## Results for crystals of four elements: minimum direct gaps

For 9 crystals of four elements, the minimum direct gaps were calculated with LAK in VASP 6.6.1. The results are given in the following table. The crystal structures used here had previously been relaxed with LDA. The mean atomic mass listed in the table is obtained from the formula and not from the calculations.

```json
[
  {"crystal": "LiLaNb2O7", "structure": "I-4m2", "minimum direct gap (eV)": 2.43, "mean atomic mass (u)": 40.3},
  {"crystal": "YScInN3", "structure": "C2/m", "minimum direct gap (eV)": 1.74, "mean atomic mass (u)": 48.5},
  {"crystal": "Sc2AlGaO6", "structure": "Cm", "minimum direct gap (eV)": 5.07, "mean atomic mass (u)": 28.3},
  {"crystal": "SrCaZr2O6", "structure": "P4/mmm", "minimum direct gap (eV)": 4.22, "mean atomic mass (u)": 40.6},
  {"crystal": "SrSc2TiO6", "structure": "R3", "minimum direct gap (eV)": 4.12, "mean atomic mass (u)": 32.1},
  {"crystal": "Zn3Cd2Se2S3", "structure": "R3m", "minimum direct gap (eV)": 2.14, "mean atomic mass (u)": 67.5},
  {"crystal": "LuScAl2O6", "structure": "I-42m", "minimum direct gap (eV)": 3.64, "mean atomic mass (u)": 37.0},
  {"crystal": "YScAl2O6", "structure": "I-42m", "minimum direct gap (eV)": 3.65, "mean atomic mass (u)": 28.4},
  {"crystal": "LiLaSb2O7", "structure": "I-4m2", "minimum direct gap (eV)": 1.20, "mean atomic mass (u)": 45.6}
]
```

The largest minimum direct gap in the table belongs to Sc2AlGaO6 (5.07 eV). The smallest belongs to LiLaSb2O7 (1.20 eV). In general, crystals with a larger minimum direct gap have a lower mean atomic mass, although the relation is not strict. The tendency is not followed by SrCaZr2O6 and LuScAl2O6. Here SrCaZr2O6 has the larger minimum direct gap, 4.22 eV compared with 3.64 eV, while its mean atomic mass of 40.6 u is higher than the value of 37.0 u for LuScAl2O6. Averaged over the 3 crystals that contain aluminium, the minimum direct gap is 4.12 eV. For the others, the average is 2.64 eV.